Ionisation energy and band gap for sheets that contain oxygen

The ionisation energy and band gap below were calculated for 9 sheets that contain oxygen with HSE06@PBE, using GPAW. Structures were relaxed beforehand with PBE+D3(BJ).

| crystal | form | ionisation energy (eV) | band gap (eV) |
|---|---|---|---|
| SnO | 2 layers | 5.8 | 2.83 |
| As2O3 | 2 layers | 6.9 | 5.18 |
| HfO2 | single layer | 9.1 | 6.72 |
| CaH2O2 | 2 layers | 6.2 | 5.35 |
| SnPbO2 | 2 layers | 5.9 | 2.44 |
| LaBiS2O | 2 layers | 5.4 | 1.02 |
| Hg3B2O6 | 2 layers | 7.9 | 4.63 |
| AsPO4 | 2 layers | 10.0 | 5.93 |
| SnO2 | 2 layers | 9.6 | 3.77 |

By and large, the crystals with the larger band gap are also those with the higher ionisation energy. CaH2O2 and SnO2 break the pattern. The band gap of CaH2O2 is larger (5.35 eV against 3.77 eV), but its ionisation energy is lower (6.2 eV against 9.6 eV).